### Films that contain zirconium, calculated ionisation energy, band gap and surface energy

I calculated the ionisation energy, band gap and surface energy for 6 films that contain zirconium with PBEsol, using GPAW, and list the results below.

\begin{tabular}{lrrrrr}
\hline
crystal & crystal structure & film & ionisation energy (eV) & band gap (eV) & surface energy (J/m²) \\
\hline
ZrGeO4(100) & C2/m & 11.2 Å & 6.8 & 3.4 & 0.593 \\
Zr4HfO10(101) & I4/m & 8.5 Å & 6.4 & 3.9 & 1.198 \\
ZrTiS4(010) & P2\_1/m & 3.7 Å & 6.4 & 1.4 & 0.372 \\
ZrSO(001) & P2\_13 & 11.4 Å & 4.8 & 1.9 & 1.530 \\
ZrSe2(100) & Pca2\_1 & 13.3 Å & 4.1 & 0.8 & 0.861 \\
ZrCoBi(110) & half-Heusler & 4.3 Å & 4.0 & 0.2 & 1.560 \\
\hline
\end{tabular}

Of all entries, ZrGeO4(100) shows the highest ionisation energy (6.8 eV) and ZrCoBi(110) the lowest (4.0 eV). I see a general tendency for ionisation energy and band gap to increase together. The tendency does not hold for ZrGeO4(100) and Zr4HfO10(101). Although ZrGeO4(100) has the higher ionisation energy, 6.8 eV compared with 6.4 eV, its band gap of 3.4 eV is smaller than the 3.9 eV of Zr4HfO10(101). Averaged over the 3 crystals that contain oxygen, the ionisation energy is 6.0 eV. For the rest it is 4.8 eV.